## Table of volume per atom and formation energy for crystals of space group P-6m2

The table below gives volume per atom and formation energy for 14 crystals of space group P-6m2, all calculated with SevenNet-l3i5 using SevenNet.

```
crystal      volume per atom (Å³)  formation energy (eV/atom)
Ru6GePb                      15.2                        0.33
Ru4SiPb                      15.2                        0.29
Cu7Ag                        12.6                        0.05
Al4Ag                        16.7                       -0.01
VMnFe4                       11.6                       -0.05
Sr2Cd5Cu5                    21.2                       -0.10
Ru4SiGe                      13.7                       -0.18
Fe2AsP                       13.1                       -0.32
ZrReB4                       10.2                       -0.34
Al3Cu3Ir2                    14.9                       -0.37
Sr4AlGa3Ge4                  25.6                       -0.52
AlNi4Si                      11.2                       -0.53
Sc2AlP3                      18.2                       -1.03
Ba2TlPCl2                    36.8                       -1.44
```

I looked for a link between volume per atom and formation energy here and did not find a clear one. Mean formation energy: -0.93 eV/atom for the 3 crystals that contain phosphorus, -0.13 eV/atom for all others. Of all entries, Ru6GePb has the highest formation energy, at 0.33 eV/atom, and Ba2TlPCl2 has the lowest, at -1.44 eV/atom.